For 15 crystals that contain sulfur we have calculated the densities with PBE, and the runs were done in VASP. The results are tabulated below. The mean atomic mass given in the table is simply taken from the formula of each crystal.

| crystal | structure | density (g/cm³) | mean atomic mass (u) |
|---|---|---|---|
| IrReS4 | F-43m | 9.5 | 84 |
| Zr3MoS | P4mm | 6.6 | 80 |
| Cd3S2 | R-3m | 6.1 | 80 |
| ZnCd2SeS2 | P-3m1 | 5.9 | 72 |
| EuS3 | P4/mmm | 5.3 | 62 |
| MgZn2TeS2 | Pmmm | 4.0 | 58 |
| RuS2 | Pn-3m | 4.3 | 55 |
| MoS2 | Cmmm | 4.7 | 53 |
| Ga2SiS | P4mm | 4.4 | 50 |
| MoS3 | ReO3 type | 3.1 | 48 |
| Ti3S2 | R-3m | 4.3 | 42 |
| Ti3S2 | R32 | 4.2 | 42 |
| MgNi2S3 | I4/mmm | 4.5 | 40 |
| NaPS | P4_2/mmc | 2.4 | 29 |
| Mg4S | P2_1/m | 1.9 | 26 |

By and large, the density rises with the mean atomic mass. Crystals whose mean atomic mass is higher tend to have a density that is higher. MgZn2TeS2 goes against this: its mean atomic mass is higher than that of MgNi2S3 (58 u against 40 u), yet its density is lower (4.0 g/cm³ against 4.5 g/cm³). Although the atoms of MgZn2TeS2 are heavier than those of MgNi2S3, MgZn2TeS2 comes out less dense. The reason is volume per atom: 24.1 Å³ against 14.7 Å³. For density, the extremes are IrReS4 at 9.5 g/cm³ and Mg4S at 1.9 g/cm³, the former being the highest and the latter the lowest in the set.